### Calculated elastic constant C12, transverse speed of sound, maximum zone-centre phonon frequency without LO shift and elastic constant C11 for crystals that contain hafnium

The data set contains 7 crystals that contain hafnium. For each, the elastic constant C12, transverse speed of sound, maximum zone-centre phonon frequency without LO shift and elastic constant C11 were calculated with PET-MAD-S 1.6+D3(BJ), using UPET.

| crystal | structure | C12 (GPa) | transverse speed of sound (km/s) | max. phonon at Γ, no LO shift (cm⁻¹) | C11 (GPa) |
|---|---|---|---|---|---|
| HfSi4GeN8 | F-43m | 201.34 | 4.85 | 1059 | 377.8 |
| HfNF | half-Heusler | 110.21 | 2.76 | 571 | 483.1 |
| SrLi2HfGe2 | P-62m | 27.06 | 2.77 | 423 | 104.0 |
| LiHfAlPd | F-43m | 99.86 | 2.73 | 413 | 174.7 |
| HfTiS4 | I-4 | 4.97 | 1.49 | 406 | 24.9 |
| HfPtSi | half-Heusler | 140.66 | 2.40 | 286 | 251.7 |
| HfPtGe | half-Heusler | 138.56 | 2.06 | 195 | 212.8 |

A higher elastic constant C11 goes, for most of the crystals, with a higher elastic constant C12. HfNF and HfPtSi run against the tendency: with an elastic constant C11 of 483.1 GPa against 251.7 GPa, HfNF has the higher elastic constant C11, whereas its elastic constant C12, 110.21 GPa against 140.66 GPa, is lower.